Mean nearest-neighbour distance, heat capacity at 300 K, entropy at 298 K and elastic constant C44 in a set of crystals of three elements

All values in the table are calculated results: the mean nearest-neighbour distance, heat capacity at 300 K, entropy at 298 K and elastic constant C44 of 11 crystals of three elements, obtained with PET-OMAD-S in UPET 0.3.1.

| crystal | structure | mean nearest-neighbour distance (Å) | isobaric heat capacity at 300 K (J/(K·mol of atoms)) | entropy at 298 K (J/(K·mol of atoms)) | C44 (GPa) |
|---|---|---|---|---|---|
| Sr2RuH6 | Fm-3m | 1.925 | 13.0 | 14.84 | 26.6 |
| Al2NiRu | Heusler | 2.526 | 22.3 | 23.78 | 119.1 |
| YRu2Si2 | I4/mmm | 2.514 | 22.3 | 26.74 | 69.3 |
| VFeSb | half-Heusler | 2.478 | 23.1 | 28.12 | 27.5 |
| Ga4AsP3 | P-4m2 | 2.370 | 22.4 | 28.64 | 56.6 |
| BeSnAs2 | I-42d | 2.348 | 21.9 | 30.08 | 46.9 |
| Zn2BeSe3 | I-4m2 | 2.343 | 22.7 | 31.60 | 43.5 |
| CaPd2Ge2 | I4/mmm | 2.641 | 24.6 | 37.60 | 33.8 |
| AlCuTe2 | I-42d | 2.578 | 23.6 | 38.49 | 29.8 |
| Sc2CdSe4 | I-4 | 2.567 | 23.6 | 40.82 | 10.5 |
| ScPd2Sn | Heusler | 2.810 | 25.0 | 41.15 | 66.9 |

When we compare the heat capacity at 300 K with the entropy at 298 K, we see that a higher heat capacity at 300 K usually comes with a higher entropy at 298 K. This does not hold for VFeSb and BeSnAs2, though: the heat capacity at 300 K of VFeSb is higher (23.1 J/(K·mol of atoms) compared with 21.9 J/(K·mol of atoms)), yet its entropy at 298 K is lower than that of BeSnAs2 (28.12 J/(K·mol of atoms) compared with 30.08 J/(K·mol of atoms)). We split the table into the 3 crystals that contain ruthenium and the others. The mean heat capacity at 300 K is 19.2 J/(K·mol of atoms) for the first group and 23.4 J/(K·mol of atoms) for the second. ScPd2Sn comes out with the highest heat capacity at 300 K in the table, 25.0 J/(K·mol of atoms), while Sr2RuH6 has the lowest, 13.0 J/(K·mol of atoms).